## Calculated band gap, maximum zone-centre phonon frequency without LO shift and formation energy of crystals of three elements

Below are 10 crystals of three elements. For each one, unnamed-code calculations at the rVV10 level give the band gap, maximum zone-centre phonon frequency without LO shift and formation energy shown.

\begin{tabular}{lrrr}
\hline
crystal & band gap (eV) & max. phonon at Γ, no LO shift (cm⁻¹) & formation energy (eV/atom) \\
\hline
SnPb2I6 (P-3m1) & 1.781 & 136.9 & -0.9561 \\
HgPbSe2 (P3m1) & 0.238 & 160.9 & -0.1958 \\
Cu2GeCl6 (R-3) & 0.000 & 275.7 & -0.7910 \\
SnSeS (P2/m) & 0.528 & 281.2 & -0.3934 \\
GaSBr (Pmmn) & 1.314 & 306.3 & -0.7877 \\
Hf3TiS8 (P-3m1) & 0.415 & 327.6 & -1.6196 \\
WTeS (P3m1) & 0.000 & 336.6 & -0.1772 \\
HgPb3O4 (P4/mmm) & 0.000 & 362.7 & -0.9120 \\
Mo4Te5S3 (P3m1) & 0.000 & 382.4 & -0.4219 \\
MnPS3 (C2/m) & 0.000 & 526.4 & -0.4662 \\
\hline
\end{tabular}

Sort the table by band gap, and the maximum zone-centre phonon frequency without LO shift mostly decreases along it. GaSBr and HgPbSe2 go against the tendency. The band gap of GaSBr is larger (1.314 eV, compared with 0.238 eV), and still its maximum zone-centre phonon frequency without LO shift is higher: 306.3 cm⁻¹ compared with 160.9 cm⁻¹.